Using the unnamed code at the PBE level, the volume per atom and band gap were computed for 13 crystals that contain oxygen, and the table below reports them. The band gaps obtained here with PBE are usually below those found by measurement.

| crystal | structure | volume per atom (Å³) | band gap (eV) |
|---|---|---|---|
| ZnIn2PbO6 | P-6m2 | 13.7 | 0.00 |
| SiO2 | P4_12_12 | 15.3 | 5.52 |
| RbPH2O4 | P2_1/m | 14.1 | 5.00 |
| SrRu2PbO6 | Imm2 | 12.5 | 0.00 |
| Ag2ReTcO8 | I-4 | 14.8 | 2.08 |
| AgAuAs2O6 | C2/c | 19.3 | 1.73 |
| ZrTiPb2O6 | Pmm2 | 14.4 | 2.40 |
| In4AsPO10 | P1 | 13.5 | 1.79 |
| Zr2HfSnO8 | Pmm2 | 11.6 | 2.44 |
| InCuO2 | Pna2_1 | 17.9 | 0.48 |
| CeSeO | half-Heusler | 21.1 | 0.95 |
| Nb2VWO8 | C2/m | 11.5 | 0.00 |
| V2Au4O7 | P-3m1 | 14.4 | 0.00 |

No clear connection between the volume per atom and the band gap can be seen in these results. Although the volume per atom of Zr2HfSnO8 (11.6 Å³) is close to that of Nb2VWO8 (11.5 Å³), their band gap differs clearly, at 2.44 eV against 0.00 eV. Of the crystals in the table, CeSeO has the largest volume per atom, at 21.1 Å³, and Nb2VWO8 the smallest volume per atom, at 11.5 Å³.